A table of bulk modulus, maximum zone-centre phonon frequency without LO shift and elastic constant C33 for crystals of space group P4/mmm

The 14 crystals of space group P4/mmm in the table were treated with PET-OMat-S in UPET 0.3.1, and their bulk modulus, maximum zone-centre phonon frequency without LO shift and elastic constant C33 are given as calculated.

```
crystal	bulk modulus (GPa)	max. phonon at Γ, no LO shift (cm⁻¹)	C33 (GPa)
Sn4Te3Se	38.73	116	104
La2CdCu	45.70	105	63
CdPbSe2	48.03	110	107
LaGa5Ir	79.79	212	146
ZrCoSi2	132.55	373	219
Al4Ni2CuAg	133.05	318	149
WSeO6	146.15	815	432
Ba2NbAlO6	150.56	672	222
Sr2FeOsO6	151.56	733	254
NbAl3Ni2	155.34	346	200
Ga2PtRu	182.32	234	301
V2AlFe3	185.67	375	300
GaAlN2	212.49	628	337
Hf2CN	247.74	555	535
```

Crystals with a higher elastic constant C33 tend to have a higher bulk modulus as well. The trend does not hold for WSeO6 relative to NbAl3Ni2. The elastic constant C33 is higher for WSeO6 (432 GPa) than for NbAl3Ni2 (200 GPa), while the bulk modulus is lower for WSeO6 (146.15 GPa) than for NbAl3Ni2 (155.34 GPa).